The table below gives the density of states near the Fermi level, Fermi velocity, volume per atom and density of 7 crystals of two elements, all calculated with r2SCAN+D3(BJ)-ATM+SOC in the unnamed code.

| crystal | structure | DOS within 0.2 eV of the Fermi level (states/eV per atom) | mean Fermi velocity (×10⁵ m/s) | volume per atom (Å³) | density (g/cm³) |
|---|---|---|---|---|---|
| InTe | rock salt | 0.47 | 9.6 | 29.773 | 6.8 |
| InSe | rock salt | 0.48 | 8.5 | 24.776 | 6.5 |
| InS | rock salt | 0.46 | 8.0 | 22.053 | 5.5 |
| AgAu3 | Cmmm | 0.29 | 11.7 | 17.128 | 16.9 |
| NbGe2 | I4/mmm | 0.29 | 7.4 | 16.078 | 8.2 |
| CuAu3 | Cmmm | 0.29 | 10.8 | 15.973 | 17.0 |
| Pt2Si | I4/mmm | 0.26 | 9.7 | 15.296 | 15.1 |

At one end of the range stands AgAu3, with a Fermi velocity of 11.7 ×10⁵ m/s. At the other stands NbGe2, with 7.4 ×10⁵ m/s. A higher Fermi velocity generally goes with a higher density in this table, with some exceptions. One exception is InSe: its Fermi velocity of 8.5 ×10⁵ m/s is higher than the 7.4 ×10⁵ m/s of NbGe2, but its density, 6.5 g/cm³, is lower than that of NbGe2, 8.2 g/cm³. Descending a group in one element gives the series InS 8.0 ×10⁵ m/s, InSe 8.5 ×10⁵ m/s, InTe 9.6 ×10⁵ m/s, and the Fermi velocity rises at every step.